Here are 10 crystals of space group C2. Their effective hole mass and band gap were calculated with PBE in GPAW.

| crystal | hole mass (mₑ) | band gap (eV) |
|---|---|---|
| YScTaNbO8 | 2.003 | 3.495 |
| Al6Sb2AsP3 | 0.277 | 0.829 |
| ZnHg2S3 | 0.833 | 1.581 |
| Y2TaNbO8 | 1.825 | 3.711 |
| TiSi2O6 | 2.679 | 4.146 |
| Nb2S5 | 0.915 | 0.564 |
| CdHg5S6 | 1.630 | 1.280 |
| Zr3SiGe2N8 | 0.878 | 1.570 |
| ScInN2 | 0.726 | 1.176 |
| HfSi2O6 | 3.920 | 5.066 |

Where the effective hole mass is larger, the band gap is mostly larger as well. Nb2S5 and ZnHg2S3 go against this: Nb2S5 has the larger effective hole mass (0.915 mₑ vs 0.833 mₑ), yet its band gap is smaller (0.564 eV vs 1.581 eV).